Below, 14 point defects in crystals that contain hydrogen are compared by their maximum atomic spin moment, gap between filled and empty levels and defect formation energy. Every entry is a calculated result, obtained with r2SCAN in VASP 6.6.1.

```
crystal  crystal structure                                                    defect  max. spin moment of an atom (μB)  gap between filled and empty levels (eV)  defect formation energy (eV)
LiHO                     –                        H vacancy, sheet, cell of 23 atoms                              0.72                                       2.0                          2.91
KH2N                P2_1/m                          N interstitial, cell of 33 atoms                              0.32                                       1.8                          1.57
LaYH6O6                P-6                 H vacancy (site 2 of 2), cell of 27 atoms                              0.70                                       1.1                          2.70
NaHS                P2_1/m                          H interstitial, cell of 37 atoms                              0.30                                       0.8                          2.06
CsKHCl                P4mm                               H vacancy, cell of 31 atoms                              0.02                                       0.8                          0.82
CsCaH3    cubic perovskite                               H vacancy, cell of 39 atoms                              0.05                                       0.8                          1.35
MgH2                  Pbcn                               H vacancy, cell of 23 atoms                              0.04                                       0.8                          1.45
Li2PtH4             I4/mmm                               H vacancy, cell of 27 atoms                              0.33                                       0.6                          1.47
CaMg3H8               Immm  H vacancy (next to 1 Ca, 1 H and 2 Mg), cell of 23 atoms                              0.07                                       0.5                          1.39
H4NF                P6_3mc                               F vacancy, cell of 35 atoms                              0.04                                       0.4                          6.09
Sr2H3I               P-3m1                H vacancy (12-fold site), cell of 23 atoms                              0.03                                       0.1                          1.05
KPH2SO3                 Cm                               H vacancy, cell of 31 atoms                              0.39                                       0.1                          2.34
MnNiHO3             Cmc2_1                              Ni vacancy, cell of 23 atoms                              3.58                                       0.0                          2.67
Mg2FeH6              Fm-3m                              Mg vacancy, cell of 35 atoms                              0.57                                       0.0                          4.52
```

The maximum atomic spin moment ranges from 0.02 μB for the H vacancy in CsKHCl to 3.58 μB for the Ni vacancy in MnNiHO3. Crystals with a higher defect formation energy tend to have a larger maximum atomic spin moment as well.

The tendency does not hold for the F vacancy in H4NF and the H vacancy in Li2PtH4. Of the two, the F vacancy in H4NF has the higher defect formation energy, at 6.09 eV compared with 1.47 eV. Its maximum atomic spin moment, however, is smaller: 0.04 μB compared with 0.33 μB. The Mg vacancy in Mg2FeH6 and the Ni vacancy in MnNiHO3 likewise do not follow the tendency. With 4.52 eV, the Mg vacancy in Mg2FeH6 has a higher defect formation energy than the Ni vacancy in MnNiHO3, which reaches 2.67 eV. The maximum atomic spin moment of the Mg vacancy in Mg2FeH6 is nonetheless smaller, at 0.57 μB against 3.58 μB. With defect formation energies of 2.70 eV and 2.67 eV, the H vacancy in LaYH6O6 and the Ni vacancy in MnNiHO3 are close in defect formation energy. In maximum atomic spin moment they are far apart, at 0.70 μB and 3.58 μB.

The defects carry no charge. Their energies are for exchange of atoms with the pure elements.